This table gives the gap between filled and empty levels and maximum atomic spin moment for 7 point defects in crystals that contain cobalt. The values come from calculations with r2SCAN, done in the unnamed code. Before these calculations, the structures were relaxed with PBEsol.

<table>
<tr><th>crystal</th><th>crystal structure</th><th>defect</th><th>gap between filled and empty levels (eV)</th><th>max. spin moment of an atom (μB)</th></tr>
<tr><td>MgCoGeO4</td><td>Imma</td><td>Mg-on-Co antisite, cell of 28 atoms</td><td>1.5</td><td>2.4</td></tr>
<tr><td>Li4Co3OF8</td><td>Cm</td><td>F vacancy (site 6 of 8), cell of 47 atoms</td><td>0.7</td><td>2.6</td></tr>
<tr><td>MgCoO2</td><td>Pc</td><td>Mg interstitial, cell of 33 atoms</td><td>0.5</td><td>2.4</td></tr>
<tr><td>CoF2</td><td>P4_2/mnm</td><td>Cu-doped, −1.6% biaxial strain in the (001) plane, cell of 24 atoms</td><td>0.3</td><td>2.7</td></tr>
<tr><td>Na2GaCoO4</td><td>C2/m</td><td>N-doped, cell of 32 atoms</td><td>0.1</td><td>1.7</td></tr>
<tr><td>HfTiCo2Sb2</td><td>R3m</td><td>Hf-on-Sb antisite (4-fold site), cell of 24 atoms</td><td>0.0</td><td>0.2</td></tr>
<tr><td>Co3O4</td><td>Fd-3m</td><td>H interstitial, cell of 29 atoms</td><td>0.0</td><td>2.3</td></tr>
</table>

In most cases, a larger gap between filled and empty levels goes with a larger maximum atomic spin moment. The Mg-on-Co antisite in MgCoGeO4 and Cu-doped CoF2 go against this tendency. The gap between filled and empty levels of the Mg-on-Co antisite in MgCoGeO4 is larger, 1.5 eV against 0.3 eV. Yet its maximum atomic spin moment is smaller, 2.4 μB against 2.7 μB.